### Calculated density and volume per atom for crystals of two elements

We calculated the density and volume per atom of 15 crystals of two elements with PBE in VASP 6.6.1. The table gives the values. The column for mean atomic mass was filled in from the formulas, not from the calculations. With PBE, volumes tend to come out slightly too large, which leaves the densities slightly too low.

```
crystal   structure  density (g/cm³)  volume per atom (Å³)  mean atomic mass (u)
CaH5             C2              1.6                   8.1                  7.52
MoH6           F222              3.0                   8.1                 14.57
PtC3         P4/mmm             10.0                   9.6                 57.78
Si2C         I4/mcm              3.3                  11.5                 22.73
WS3      Cu3Au type              7.7                  15.1                 70.00
Si5P          P-6m2              3.0                  15.9                 28.57
V2Br         P6/mmm              6.2                  16.1                 60.60
CaOs2        P4/mmm             12.7                  18.4                140.18
Ru2Br        rutile              8.5                  18.4                 94.01
Mg3O2           R32              1.6                  21.9                 20.98
YTl       CsCl type              8.9                  27.5                146.64
Zr2S5          Pmm2              2.7                  29.7                 48.96
Na3Te4       P4/mmm              4.6                  30.0                 82.77
Sn3Te2       I4/mmm              4.9                  41.2                122.27
Ba4Ru         P-43m              4.0                  54.3                130.08
```

Across the table, the mean atomic mass was generally higher for crystals whose density was higher. Against this tendency, PtC3 had a higher density than Ba4Ru (10.0 g/cm³ against 4.0 g/cm³) but a mean atomic mass that was lower (57.78 u against 130.08 u). Since density is mean atomic mass over volume per atom, the larger volume per atom of Ba4Ru (54.3 Å³, compared with 9.6 Å³ for PtC3) made it the less dense of the two despite its heavier atoms.